This table contains maximum atomic spin moment, degree of spin polarisation near the Fermi level and density of states near the Fermi level of 13 crystals of three elements, computed at the LDA level with Quantum ESPRESSO. The calculations were performed on structures relaxed in advance with PBE. Values of mean atomic mass are taken from the formula and were not calculated.

| crystal | max. spin moment of an atom (μB) | degree of spin polarisation (%) | DOS within 0.2 eV of the Fermi level (states/eV per atom) | mean atomic mass (u) |
|---|---|---|---|---|
| Co2NiPd (Pmmm) | 1.861 | 77 | 1.233 | 70.7 |
| FeCoPd (P3m1) | 2.743 | 73 | 1.245 | 73.7 |
| AlCo2Ni (Pmmm) | 1.118 | 71 | 1.312 | 50.9 |
| FeCoPd (I4mm) | 2.795 | 68 | 0.922 | 73.7 |
| Al2Co2Pt (I4/mmm) | 1.289 | 65 | 0.966 | 73.4 |
| YFeO3 (R3c) | 2.522 | 65 | 0.644 | 38.5 |
| CoPdPt (P3m1) | 2.040 | 65 | 1.133 | 120.1 |
| CoNiCu2 (P3m1) | 1.695 | 64 | 0.949 | 61.2 |
| LaFeO3 (cubic perovskite) | 2.435 | 57 | 0.481 | 48.6 |
| MnAl2Ni (P4/mmm) | 2.088 | 25 | 0.493 | 41.9 |
| VWO4 (Cmmm) | 1.054 | 18 | 0.651 | 49.8 |
| BaMnSb2 (I4/mmm) | 3.632 | 16 | 0.934 | 108.9 |
| SrRuO3 (I4/mcm) | 0.761 | 13 | 0.671 | 47.3 |

At the top of the range in density of states near the Fermi level stands AlCo2Ni with 1.312 states/eV per atom. At the bottom stands LaFeO3 with 0.481 states/eV per atom. Where the density of states near the Fermi level is higher, the degree of spin polarisation near the Fermi level is usually higher too. An exception is seen for BaMnSb2 and YFeO3: BaMnSb2 has the higher density of states near the Fermi level of the two (0.934 states/eV per atom against 0.644 states/eV per atom), yet its degree of spin polarisation near the Fermi level is lower (16 % against 65 %). For YFeO3 and VWO4, the values of density of states near the Fermi level lie close together (0.644 states/eV per atom, 0.651 states/eV per atom), whereas those of degree of spin polarisation near the Fermi level do not (65 %, 18 %).